A table of refractive index at 589 nm with excitons, energy of the first bright exciton and exciton binding energy for crystals that contain oxygen

Below are 13 crystals that contain oxygen with their refractive index at 589 nm with excitons, energy of the first bright exciton and exciton binding energy, calculated with HSE06+BSE using VASP 6.6.1. All structures had been relaxed with r2SCAN before these calculations. Unlike the other columns, the mean atomic mass needs no calculation. The formula gives it.

| crystal | structure | refractive index at 589 nm, with excitons | first bright exciton (eV) | mean atomic mass (u) | binding energy of the lowest direct exciton (eV) |
|---|---|---|---|---|---|
| MoPbO4 | I4_1/a | 2.55 | 3.357 | 61.2 | 0.515 |
| SeO2 | P2_12_12_1 | 2.19 | 3.773 | 37.0 | 1.078 |
| SrMoO4 | I4_1/a | 1.98 | 3.819 | 41.3 | 1.767 |
| Mg2TiSnO6 | R3 | 2.12 | 4.134 | 31.1 | 0.812 |
| Zr2TiGeO8 | I-4 | 2.32 | 4.465 | 35.9 | 0.707 |
| Hf3TiO8 | P-43m | 2.32 | 4.548 | 59.3 | 0.766 |
| Mg6ZnO7 | I4/mmm | 1.79 | 5.103 | 23.1 | 0.632 |
| CaO | rock salt | 2.04 | 5.144 | 28.0 | 0.488 |
| ZrHfO4 | Pc | 2.30 | 5.288 | 55.6 | 0.592 |
| Zr2SiGeO8 | I-4 | 2.15 | 5.328 | 34.3 | 0.758 |
| HfGeO4 | I4_1/a | 2.11 | 5.883 | 52.5 | 0.442 |
| NaBO2 | I-42d | 1.68 | 7.373 | 16.4 | 1.036 |
| BeO | wurtzite | 1.78 | 8.717 | 12.5 | 0.921 |

Ordering the crystals by rising refractive index at 589 nm with excitons puts them roughly in order of rising mean atomic mass too. Mg2TiSnO6 and SrMoO4 go against this. Mg2TiSnO6 has the higher refractive index at 589 nm with excitons (2.12 against 1.98), yet its mean atomic mass is lower (31.1 u against 41.3 u). Zr2TiGeO8 and ZrHfO4 are almost level in refractive index at 589 nm with excitons, at 2.32 and 2.30. In mean atomic mass they are well apart, at 35.9 u and 55.6 u.